None of the numbers in this table were measured. They are the refractive index and minimum optical phonon frequency of 8 crystals of three elements, computed with PBEsol in VASP.

| crystal | long-wavelength refractive index | min. optical phonon at Γ (cm⁻¹) |
|---|---|---|
| NaAlS2 (I4_1/amd) | 2.5 | −183.0 |
| VAlO4 (I4_1/a) | 2.4 | −118.9 |
| ZrSiO4 (P2_12_12) | 2.2 | −103.1 |
| Cs3Sb2Cl9 (P321) | 1.9 | 24.0 |
| HfSnO4 (I4_1/amd) | 2.2 | 54.1 |
| Li2HfO3 (C2/c) | 2.0 | 95.9 |
| HfGe3O8 (P2/m) | 2.2 | 111.0 |
| MgSeO4 (Cmcm) | 1.7 | 114.3 |

As a rule of thumb, the minimum optical phonon frequency runs against the refractive index here. A crystal whose refractive index is higher mostly has a minimum optical phonon frequency that is lower. Compare HfGe3O8 and Cs3Sb2Cl9: the refractive index is higher for HfGe3O8 (2.2, against 1.9), while the minimum optical phonon frequency is higher (111.0 cm⁻¹, against 24.0 cm⁻¹). The highest refractive index belongs to NaAlS2 (2.5), while MgSeO4 has the lowest (1.7).

The table gives the phonon frequencies of the structure. Where a frequency appears with a minus sign, it is in fact imaginary, and the structure in this form is unstable.